Maximum atomic spin moment and gap between filled and empty levels of carbon-doped crystals

The table below lists the maximum atomic spin moment and gap between filled and empty levels of 11 carbon-doped crystals, calculated with PBE in SIESTA 5.4.2. All calculations used structures that had previously been relaxed with PBEsol.

```
crystal     crystal structure                     defect  max. spin moment of an atom (μB)  gap between filled and empty levels (eV)
AlN               zinc blende  C-doped, cell of 54 atoms                              0.42                                       0.0
Y2GaN3                   P3m1  C-doped, cell of 24 atoms                              0.47                                       0.0
MgZnSi2N4                  Pc  C-doped, cell of 32 atoms                              0.49                                       0.7
NaNO2                    Imm2  C-doped, cell of 32 atoms                              0.53                                       1.1
P3N5                     Imm2  C-doped, cell of 32 atoms                              0.57                                       0.3
TiSi2Ge3N8                 Pm  C-doped, cell of 42 atoms                              0.61                                       0.6
Ge3N4                    P31c  C-doped, cell of 28 atoms                              0.64                                       1.0
MgGeN2                 Pna2_1  C-doped, cell of 32 atoms                              0.65                                       0.6
Si3N4                  P6_3/m  C-doped, cell of 42 atoms                              0.67                                       0.9
Si2GeN4                    Pm  C-doped, cell of 28 atoms                              0.70                                       0.5
Sn3N4                  P6_3/m  C-doped, cell of 28 atoms                              0.78                                       0.2
```

Comparing the columns for gap between filled and empty levels and maximum atomic spin moment reveals no consistent trend.